# Table of maximum zone-centre phonon frequency without LO shift and mean nearest-neighbour distance for crystals of space group P4/nmm

Below are maximum zone-centre phonon frequency without LO shift and mean nearest-neighbour distance for 10 crystals of space group P4/nmm. All numbers come from rev-vdW-DF2 calculations run in VASP 6.6.1.

```
crystal  max. phonon at Γ, no LO shift (cm⁻¹)  mean nearest-neighbour distance (Å)
NaAuSe                                 202.31                                2.814
SnSe                                   126.16                                2.890
BiBrO                                  450.03                                2.625
MgAlSi                                 349.44                                2.640
GeO                                    471.16                                2.081
CdO                                    444.70                                2.274
MgPbO2                                 637.06                                2.167
BaO                                    310.39                                2.609
GePbO2                                 495.61                                2.178
GeSnO2                                 523.44                                2.165
```

Crystals with a larger mean nearest-neighbour distance mostly have a lower maximum zone-centre phonon frequency without LO shift, though not in every case. MgPbO2 and GeO go against this: MgPbO2 has the larger mean nearest-neighbour distance (2.167 Å against 2.081 Å), yet its maximum zone-centre phonon frequency without LO shift is higher, 637.06 cm⁻¹ against 471.16 cm⁻¹. The mean nearest-neighbour distance ranges from 2.081 Å for GeO to 2.890 Å for SnSe.